Calculated band gap and mean nearest-neighbour distance of films that contain nitrogen

This table collects the calculated band gap and mean nearest-neighbour distance of 13 films that contain nitrogen. All values come from HSE06 calculations carried out in the unnamed code.

| crystal | crystal structure | film | band gap (eV) | mean nearest-neighbour distance (Å) |
|---|---|---|---|---|
| La2SeNF(110) | C2/m | 15.1 Å | 3.03 | 2.452 |
| Ba2ZnAsN(010) | P2_1/m | 8.3 Å | 1.34 | 2.243 |
| MgZn2N2(10-11) | P-3m1 | 10.2 Å | 1.22 | 2.052 |
| Mg3N2(11-20) | R-3c | 10.8 Å | 1.37 | 2.046 |
| Mg2SbN3(110) | Cmc2_1 | 15.4 Å | 2.44 | 1.982 |
| CdGeN2(010) | Pna2_1 | 10.3 Å | 2.15 | 1.915 |
| Ca2PN3(001) | Cmce | 16.8 Å | 3.49 | 1.884 |
| ZnAlNO(100) | Pca2_1 | 5.5 Å | 3.30 | 1.783 |
| Hf2CN4(10-11) | P-3m1 | 8.5 Å | 3.95 | 1.705 |
| GeN2(001) | Pa-3 | 11.7 Å | 2.43 | 1.615 |
| MgCN2(11-20) | P6_3/mmc | 4.9 Å | 3.91 | 1.428 |
| ZnCN2(110) | I-42d | 15.5 Å | 4.44 | 1.402 |
| SrN6(010) | Fddd | 5.7 Å | 5.25 | 1.368 |

On the whole, a larger mean nearest-neighbour distance goes with a smaller band gap. Compare La2SeNF(110) with Mg3N2(11-20): the mean nearest-neighbour distance is 2.452 Å for La2SeNF(110) and 2.046 Å for Mg3N2(11-20), so larger for La2SeNF(110), whereas the band gap of La2SeNF(110), 3.03 eV, is larger than that of Mg3N2(11-20), 1.37 eV. At 2.452 Å, the mean nearest-neighbour distance of La2SeNF(110) is the largest in the table. The mean nearest-neighbour distance of SrN6(010), at 1.368 Å, is the smallest.